# On the substitution energy, distance to the site's neighbours and change in volume per atom of tungsten-doped crystals that contain nitrogen

We calculated the substitution energy, distance to the site's neighbours and change in volume per atom of 13 tungsten-doped crystals that contain nitrogen with PET-OMat-S, running UPET, and the values are set out in the table below.

| crystal | crystal structure | defect | substitution energy (eV) | mean distance to neighbours (Å) | change in volume (%) |
|---|---|---|---|---|---|
| InN | wurtzite | W-doped, cell of 36 atoms | 0.65 | 1.92 | 1.573 |
| MoN | P6_3/mmc | W-doped, −0.8% biaxial strain in the (0001) plane, cell of 32 atoms | 0.17 | 2.13 | 0.119 |
| TiMoN2 | C2/m | W-doped, cell of 32 atoms | 0.35 | 2.15 | 0.118 |
| TiNb2MoN4 | P-3m1 | W-doped, cell of 32 atoms | 2.38 | 2.15 | 0.046 |
| NbMoCN | R3m | W-doped, cell of 28 atoms | 0.32 | 2.11 | -0.197 |
| TaNb3N4 | P-6m2 | W-doped, cell of 32 atoms | 1.59 | 2.21 | -0.362 |
| TaN | P6_3/mmc | W-doped, cell of 32 atoms | 1.38 | 2.18 | -0.382 |
| HfNbN2 | P-3m1 | W-doped, cell of 32 atoms | 2.05 | 2.20 | -0.512 |
| Hf7TiC4N4 | Pmm2 | W-doped, cell of 32 atoms | 3.31 | 2.26 | -1.030 |
| ZrHfN2 | P-1 | W-doped, cell of 32 atoms | 3.62 | 2.28 | -1.053 |
| Zr2Hf2CN3 | R-3m | W-doped, cell of 32 atoms | 3.73 | 2.28 | -1.147 |
| ZrHfVN3 | P3m1 | W-doped, cell of 24 atoms | 3.57 | 2.25 | -1.602 |
| Hf4CN | Cmmm | W-doped, cell of 24 atoms | 0.76 | 2.16 | -1.668 |

Of all the crystals listed, W-doped Zr2Hf2CN3 had the highest substitution energy and W-doped MoN the lowest. Where the substitution energy was higher, the distance to the site's neighbours was mostly larger too. This did not hold for W-doped TiNb2MoN4 and W-doped TaN. The substitution energy of W-doped TiNb2MoN4 was higher (2.38 eV against 1.38 eV), while its distance to the site's neighbours was smaller (2.15 Å against 2.18 Å). Splitting the table into the 3 crystals that contain zirconium and the rest gave mean values of the substitution energy of 3.64 eV and 1.30 eV, respectively.

The defect energies referred to neutral defects and to atoms exchanged with the pure elements.